Point defects in crystals that contain zirconium: density of states near the Fermi level, change in volume per atom and distance to the site's neighbours

The density of states near the Fermi level, change in volume per atom and distance to the site's neighbours shown here were calculated for 8 point defects in crystals that contain zirconium with VASP 6.6.1 at the PBEsol level.

| crystal | crystal structure | defect | DOS within 0.4 eV of the Fermi level (states/eV per atom) | change in volume (%) | mean distance to neighbours (Å) |
|---|---|---|---|---|---|
| ZrTi2N3 | P-3m1 | Nb-doped, cell of 24 atoms | 0.4 | -1.079 | 2.217 |
| Zr2Ti2C3N | R3m | 25% Nb | 0.2 | 1.084 | 2.234 |
| MgZrInC | P-6m2 | O-doped, cell of 32 atoms | 0.3 | -1.021 | 2.318 |
| Zr2NbCN2 | Imm2 | 10% O | 0.4 | 0.173 | 2.341 |
| Zr3CN2 | I4/mmm | O-doped, cell of 30 atoms | 0.3 | 0.094 | 2.371 |
| ZrHfN2 | P-6m2 | 25% Se | 0.4 | 15.487 | 2.740 |
| ZrTe | NiAs type | Pb-doped, cell of 36 atoms | 0.5 | 2.310 | 3.067 |
| LiYZrHf | P3m1 | 11.1% Ta | 1.1 | -0.993 | 3.091 |

For most crystals, the higher the density of states near the Fermi level, the larger the distance to the site's neighbours. The trend does not always hold. Nb-doped ZrTi2N3 has a higher density of states near the Fermi level than O-doped Zr3CN2 (0.4 states/eV per atom against 0.3 states/eV per atom), yet its distance to the site's neighbours is smaller: 2.217 Å compared with 2.371 Å. The highest density of states near the Fermi level belongs to LiYZrHf with 11.1% Ta with 1.1 states/eV per atom, the lowest density of states near the Fermi level to Zr2Ti2C3N with 25% Nb with 0.2 states/eV per atom.